## Surface energy and mean nearest-neighbour distance of films that contain arsenic

Below are 13 films that contain arsenic. The surface energy and mean nearest-neighbour distance in the table come from PET-OMAD-S calculations run in UPET.

| crystal | crystal structure | film | surface energy (J/m²) | mean nearest-neighbour distance (Å) |
|---|---|---|---|---|
| In2AsN(11-20) | R3m | 7.7 Å | 0.379 | 2.25 |
| In2SbAs(110) | I-42d | 13.4 Å | 0.461 | 2.68 |
| GaInSbAs(11-20) | R3m | 8.8 Å | 0.365 | 2.57 |
| Nb2AsP(100) | Pmm2 | 15.2 Å | 2.377 | 2.52 |
| CsZr2As2(100) | I4/mmm | 9.1 Å | 0.961 | 2.84 |
| CuGe2As3(010) | Cc | 11.9 Å | 0.636 | 2.36 |
| AlGa2InAs4(11-20) | R3m | 4.1 Å | 0.536 | 2.44 |
| MgSiAs2(010) | Pna2_1 | 8.4 Å | 0.588 | 2.38 |
| Al5SbAs4(11-20) | R3m | 4.1 Å | 0.624 | 2.43 |
| CdAs(010) | Pbca | 7.8 Å | 0.517 | 2.55 |
| Ga3AlAs4(11-20) | R3m | 4.0 Å | 0.587 | 2.41 |
| ZnSnAsP(11-20) | R3m | 4.1 Å | 0.538 | 2.41 |
| CdSiAs2(110) | I-42d | 4.2 Å | 0.541 | 2.37 |

For this set, knowing the surface energy tells you little about the mean nearest-neighbour distance.